Crystals that contain oxygen: mean nearest-neighbour distance and density

The table lists the mean nearest-neighbour distance and density of 17 crystals that contain oxygen, calculated with PET-OMat-S in UPET. Unlike the other columns, the mean atomic mass comes from the formula alone, not from the calculations.

```
crystal      structure  mean nearest-neighbour distance (Å)  mean atomic mass (u)  density (g/cm³)
TiWSi2O8          Imm2                               1.8138                  34.7              5.9
LaCrO3            Pnma                               2.0986                  47.8              6.5
Sc2MnFeO6           R3                               2.0230                  29.7              4.4
Ir3O4            Fd-3m                               2.0883                  91.5             12.4
Hf2TiVO8          C2/m                               1.9896                  48.6              6.9
ZrHf2TiO8        P-4m2                               2.0258                  52.0              7.8
HfTi3O8           C222                               1.9570                  37.5              5.0
BeO          rock salt                               1.8310                  12.5              3.4
La4Al3FeO12      Im-3m                               2.0589                  44.2              6.6
HfTiCd2O6           R3                               2.0339                  54.7              7.4
MgZn2O3           P3m1                               1.9993                  33.8              4.6
KO               P-62m                               2.1061                  27.5              2.4
FeAl2O4         spinel                               1.9497                  24.8              4.1
HfTi2VO8          P2/m                               1.9613                  37.8              5.7
Ca2SiO4           Pnma                               1.8468                  24.6              2.9
Mn2CdSiO6        P-3m1                               1.8996                  34.6              5.0
Ba2CoWO6         Fm-3m                               2.1705                  61.3              7.3
```

The lowest density belongs to KO (2.4 g/cm³), the highest density to Ir3O4 (12.4 g/cm³). The density and the mean atomic mass tend to rise together: a higher density usually comes with a higher mean atomic mass. The tendency does not hold for ZrHf2TiO8 and Ba2CoWO6. Although ZrHf2TiO8 has a higher density (7.8 g/cm³ against 7.3 g/cm³), its mean atomic mass is lower than that of Ba2CoWO6 (52.0 u against 61.3 u). Ba2CoWO6 has heavier atoms than ZrHf2TiO8, yet it has the lower density. The reason lies in the volume per atom, which is 13.939 Å³ for Ba2CoWO6 and 11.065 Å³ for ZrHf2TiO8.